Densities of states near the Fermi level of crystals that contain scandium from calculation

The table lists the densities of states near the Fermi level of 13 crystals that contain scandium, calculated with HSE06 in the unnamed plane-wave code. All structures used here were relaxed beforehand with r2SCAN. No calculation enters the mean atomic mass, which is fixed by the chemical formula.

```
crystal              mean atomic mass (u)  DOS within 0.2 eV of the Fermi level (states/eV per atom)
Sc6O (P-31m)                         40.8                                                       1.07
Sc3Al3Ga2Ni (P-62m)                  46.0                                                       0.22
Sc3Al3Ga2Ru (P-62m)                  50.7                                                       0.37
Sc2GaCu (P4/mmm)                     55.8                                                       0.57
ScPdSi (P-62m)                       59.8                                                       0.43
Sc2GeSe (R-3m)                       60.4                                                       0.13
Sc3Al3Ga2Ir (P-62m)                  60.8                                                       0.27
Sc2GaAg (P4/mmm)                     66.9                                                       0.57
ScRuGe (P-62m)                       72.9                                                       0.18
ScInCu (P6_3/mmc)                    74.4                                                       0.51
Sc5GeTe4 (I4/m)                      80.8                                                       0.50
ScPd7As2 (I4/mmm)                    94.0                                                       0.32
ScTa5 (P-62m)                       158.3                                                       0.78
```

The density of states near the Fermi level is highest for Sc6O (1.07 states/eV per atom) and lowest for Sc2GeSe (0.13 states/eV per atom). The mean atomic mass and the density of states near the Fermi level show no clear relation in this set. Separating the 3 crystals that contain germanium from the rest gives a mean density of states near the Fermi level of 0.27 states/eV per atom for this group and 0.51 states/eV per atom for the remainder.